# Crystals that contain fluorine: bulk modulus, Debye temperature, density and Poisson's ratio

Calculated values of bulk modulus, Debye temperature, density and Poisson's ratio are given for 7 crystals that contain fluorine. All calculations were carried out in VASP at the PBE level. Volumes from PBE are usually slightly larger than measured ones, which makes the densities slightly too low.

```
crystal,structure,bulk modulus (GPa),elastic Debye temperature (K),density (g/cm³),Poisson's ratio
Tl2SnF6,P-3m1,24,127,6.492,0.38
LiSbF4,R-3m,51,259,4.194,0.37
Sc2ZnN2F2,F-43m,98,433,3.918,0.33
Cs2CdF4,I4/mmm,32,197,4.825,0.31
CsRbCd2F6,Fm-3m,54,273,4.967,0.31
LiFeF4,Cmmm,53,437,3.361,0.26
Li2SnF6,P-31m,57,431,4.032,0.25
```

Crystals with a higher density tend to have a lower Debye temperature. One deviation is found for CsRbCd2F6 and LiSbF4. The density is 4.967 g/cm³ for CsRbCd2F6 and 4.194 g/cm³ for LiSbF4, while the Debye temperature is 273 K and 259 K, so the Debye temperature of CsRbCd2F6 is higher despite its higher density. Of all entries, Tl2SnF6 has the highest density, at 6.492 g/cm³, and LiFeF4 the lowest, at 3.361 g/cm³.